## Table of minimum direct gap and electron affinity for films that contain tellurium

This table holds calculated minimum direct gap and electron affinity for 11 films that contain tellurium. I ran the calculations in CP2K at the LDA level. Before the calculations, the crystal structures had been relaxed with PBE.

```json
[
  {"crystal": "MgZnTe2(110)", "crystal structure": "Pmc2_1", "film": "3.9 Å", "minimum direct gap (eV)": 2.42, "electron affinity (eV)": 3.432},
  {"crystal": "MgTe(10-10)", "crystal structure": "wurtzite", "film": "16.0 Å", "minimum direct gap (eV)": 2.18, "electron affinity (eV)": 3.969},
  {"crystal": "Sn2TeSe(11-20)", "crystal structure": "R-3m", "film": "4.4 Å", "minimum direct gap (eV)": 1.16, "electron affinity (eV)": 4.043},
  {"crystal": "Mg6Te2SeS3(10-10)", "crystal structure": "P31m", "film": "19.2 Å", "minimum direct gap (eV)": 2.04, "electron affinity (eV)": 4.075},
  {"crystal": "Cd5Te3Se2(010)", "crystal structure": "Cm", "film": "6.9 Å", "minimum direct gap (eV)": 1.40, "electron affinity (eV)": 4.199},
  {"crystal": "Ge5Te3SeS(010)", "crystal structure": "Cm", "film": "8.2 Å", "minimum direct gap (eV)": 0.93, "electron affinity (eV)": 4.213},
  {"crystal": "ZnCd2Hg2Te5(11-20)", "crystal structure": "R3m", "film": "9.3 Å", "minimum direct gap (eV)": 1.06, "electron affinity (eV)": 4.284},
  {"crystal": "Cd3TeSeS(010)", "crystal structure": "Cm", "film": "6.6 Å", "minimum direct gap (eV)": 1.46, "electron affinity (eV)": 4.289},
  {"crystal": "In2Te2S(010)", "crystal structure": "Cm", "film": "8.5 Å", "minimum direct gap (eV)": 1.15, "electron affinity (eV)": 4.375},
  {"crystal": "CdSn2Te2Se(010)", "crystal structure": "P2_1/m", "film": "8.8 Å", "minimum direct gap (eV)": 0.97, "electron affinity (eV)": 4.385},
  {"crystal": "P2Te3(010)", "crystal structure": "Pnma", "film": "5.8 Å", "minimum direct gap (eV)": 0.46, "electron affinity (eV)": 4.655}
]
```

Of the crystals listed, MgZnTe2(110) has the largest minimum direct gap (2.42 eV) and P2Te3(010) the smallest minimum direct gap (0.46 eV). Where the minimum direct gap is larger, the electron affinity tends to be smaller. One deviation concerns In2Te2S(010) and Ge5Te3SeS(010): with 1.15 eV against 0.93 eV, In2Te2S(010) has the larger minimum direct gap, yet its electron affinity, 4.375 eV, is larger than the 4.213 eV of Ge5Te3SeS(010). I find another exception in Cd3TeSeS(010) versus Sn2TeSe(11-20). The minimum direct gap is larger for Cd3TeSeS(010), 1.46 eV against 1.16 eV, but the electron affinity of Cd3TeSeS(010) (4.289 eV) is larger than that of Sn2TeSe(11-20) (4.043 eV). The 3 crystals that contain magnesium have a mean minimum direct gap of 2.21 eV, the others one of 1.07 eV.